Calculations with SevenNet-l3i5 in SevenNet give the volume per atom and density of 18 crystals of space group F-43m, collected in the table below. Of all the numbers in the table, only the mean atomic mass is fixed by the formula instead of calculated.

| crystal | mean atomic mass (u) | volume per atom (Å³) | density (g/cm³) |
|---|---|---|---|
| FeCoNi2 | 58.0 | 10.97 | 8.8 |
| Fe2NiSi | 49.6 | 11.03 | 7.5 |
| ZnCoRuSi | 63.4 | 12.33 | 8.5 |
| Ga8AsN7 | 45.7 | 12.93 | 5.9 |
| ZrZnNi4 | 65.2 | 12.98 | 8.3 |
| SrNdTaZnO6 | 57.4 | 13.06 | 7.3 |
| KLaHfTiO6 | 50.0 | 13.09 | 6.3 |
| BaSrTiSnO6 | 48.8 | 13.49 | 6.0 |
| SrCaHfSnO6 | 52.1 | 13.83 | 6.3 |
| CsSrNbWO6 | 59.3 | 14.11 | 7.0 |
| Fe2IrSn | 105.7 | 14.58 | 12.0 |
| ZrMnIrSi | 91.6 | 14.58 | 10.4 |
| Cu2AuSn | 110.7 | 16.53 | 11.1 |
| ZrAlIr4 | 147.8 | 16.71 | 14.7 |
| ErNbMo4 | 107.3 | 18.10 | 9.8 |
| CsRbGeF6 | 45.0 | 20.09 | 3.7 |
| CsClO4 | 38.7 | 21.97 | 2.9 |
| Lu4MgHgS8 | 84.4 | 24.24 | 5.8 |

Looking at volume per atom alone, Lu4MgHgS8 leads with 24.24 Å³, and FeCoNi2 trails with 10.97 Å³. In this table, volume per atom and mean atomic mass show no clear relation to each other. For volume per atom, the 3 crystals that contain nickel average 11.66 Å³, against 15.98 Å³ for the others.